Crystals that contain sulfur: mean nearest-neighbour distance, Fermi velocity, maximum zone-centre phonon frequency without LO shift and minimum optical phonon frequency

The table below gives the mean nearest-neighbour distance, Fermi velocity, maximum zone-centre phonon frequency without LO shift and minimum optical phonon frequency of 9 crystals that contain sulfur, calculated with PBE in SIESTA.

| crystal | structure | mean nearest-neighbour distance (Å) | mean Fermi velocity (×10⁵ m/s) | max. phonon at Γ, no LO shift (cm⁻¹) | min. optical phonon at Γ (cm⁻¹) |
|---|---|---|---|---|---|
| MgHgS2 | P4/mmm | 2.728 | 4.725 | 255.4 | 73 |
| CdHgS2 | P4/mmm | 2.775 | 4.416 | 242.9 | 45 |
| Nb2SeS | P-6m2 | 2.558 | 4.372 | 328.1 | 143 |
| CdCuS2 | R3m | 2.374 | 3.590 | 298.0 | 48 |
| NiS | NiAs type | 2.381 | 3.311 | 291.0 | 88 |
| ScTaS2 | P-3m1 | 2.560 | 3.211 | 332.1 | 171 |
| CdNiS2 | R3m | 2.324 | 3.042 | 317.2 | 49 |
| LiNbSO | Pmm2 | 2.090 | 2.887 | 454.9 | 149 |
| Ti2SeS | P-6m2 | 2.528 | 2.316 | 310.0 | 194 |

If we sort the table by Fermi velocity, MgHgS2 comes out on top with 4.725 ×10⁵ m/s and Ti2SeS at the bottom with 2.316 ×10⁵ m/s. You will see that Fermi velocity and mean nearest-neighbour distance tend to rise together: where the Fermi velocity is higher, the mean nearest-neighbour distance is mostly larger as well. The tendency does not hold everywhere. Take CdCuS2 and ScTaS2: CdCuS2 has the higher Fermi velocity, 3.590 ×10⁵ m/s against 3.211 ×10⁵ m/s, but its mean nearest-neighbour distance of 2.374 Å is smaller than the 2.560 Å of ScTaS2.